Calculation setup: PBEsol, code unnamed. The table gives Fermi velocity and Drude plasma energy for 12 crystals of space group P3m1 that contain carbon. Mean atomic mass comes from the formula alone, not from the calculations.

```
crystal  mean atomic mass (u)  mean Fermi velocity (×10⁵ m/s)  Drude plasma energy (eV)
TiNbC                   50.93                            2.63                     4.196
TiWC                    81.24                            2.23                     1.719
HfWC                   124.78                            2.26                     1.614
Nb2CN                   52.96                            3.66                     4.888
TiTaC                   80.28                            2.70                     4.368
TiTaCN                  63.71                            4.33                     4.065
AlWAsC                  74.44                            6.57                     6.606
TaWSiC                 101.22                            3.31                     4.076
ZrWC                    95.69                            2.13                     1.753
VMoSiC                  46.75                            2.52                     3.695
AlWCO                   59.71                            3.31                     3.540
WMoGeC                  91.11                            4.56                     4.104
```

The highest Drude plasma energy in the table belongs to AlWAsC (6.606 eV), the lowest to HfWC (1.614 eV). Drude plasma energy tends to follow Fermi velocity: the entries with a higher Fermi velocity mostly show a higher Drude plasma energy. Compare TiTaCN with TiTaC: Fermi velocity 4.33 ×10⁵ m/s against 2.70 ×10⁵ m/s, so TiTaCN has the higher Fermi velocity. Its Drude plasma energy, 4.065 eV, is still lower than the 4.368 eV of TiTaC. The substitution series TiWC 1.719 eV, ZrWC 1.753 eV, HfWC 1.614 eV shows no steady direction in Drude plasma energy.